The table below holds calculated values of maximum gap near the Fermi level, distance to the site's neighbours, change in volume per atom and substitution energy for 12 carbon-doped crystals. All of them come from PBEsol runs in GPAW.

| crystal | crystal structure | defect | max. gap near the Fermi level (eV) | mean distance to neighbours (Å) | change in volume (%) | substitution energy (eV) |
|---|---|---|---|---|---|---|
| Al2Ga3As5 | Cm | C-doped, cell of 30 atoms | 1.0 | 2.02 | -4.217 | 2.3 |
| Si | C2/m | C-doped, cell of 32 atoms | 0.2 | 1.98 | -3.965 | 1.1 |
| Ga3AlAs4 | P3m1 | C-doped, cell of 32 atoms | 0.4 | 2.07 | -3.659 | 2.8 |
| SiGe | I-4m2 | C-doped, −0.8% biaxial strain in the (001) plane, cell of 30 atoms | 0.4 | 2.03 | -2.702 | 1.4 |
| CaCd2P2 | P-3m1 | C-doped, cell of 30 atoms | 0.8 | 2.56 | -2.358 | 3.8 |
| Al4As3P | Pmm2 | C-doped, −2.4% biaxial strain in the (001) plane, cell of 32 atoms | 0.9 | 1.99 | -2.119 | 2.1 |
| GeTe | Cm | C-doped, −1.5% biaxial strain in the (11-20) plane, cell of 32 atoms | 0.2 | 2.86 | -1.001 | 4.1 |
| B12AsP | R3m | C-doped, cell of 56 atoms | 2.2 | 1.77 | -0.363 | 2.8 |
| AlN | rock salt | C-doped, cell of 32 atoms | 4.1 | 2.03 | 1.060 | 4.6 |
| Si2GeN4 | Imma | C-doped, cell of 28 atoms | 1.2 | 1.94 | 1.090 | 3.8 |
| Si3N4 | I-43d | C-doped, cell of 28 atoms | 2.4 | 1.83 | 1.179 | 3.3 |
| Al3NO3 | R-3m | C-doped, cell of 28 atoms | 2.2 | 1.97 | 1.361 | 5.0 |

A larger maximum gap near the Fermi level tends to go with a larger change in volume per atom. C-doped Al2Ga3As5 breaks the pattern relative to C-doped GeTe. Its maximum gap near the Fermi level is larger (1.0 eV against 0.2 eV), and still its change in volume per atom is smaller (-4.217 % against -1.001 %). Averaged over the 4 crystals that contain nitrogen, the maximum gap near the Fermi level is 2.5 eV. The remaining crystals average 0.8 eV. We treat the defects as neutral and take the pure elements as the source and sink of exchanged atoms.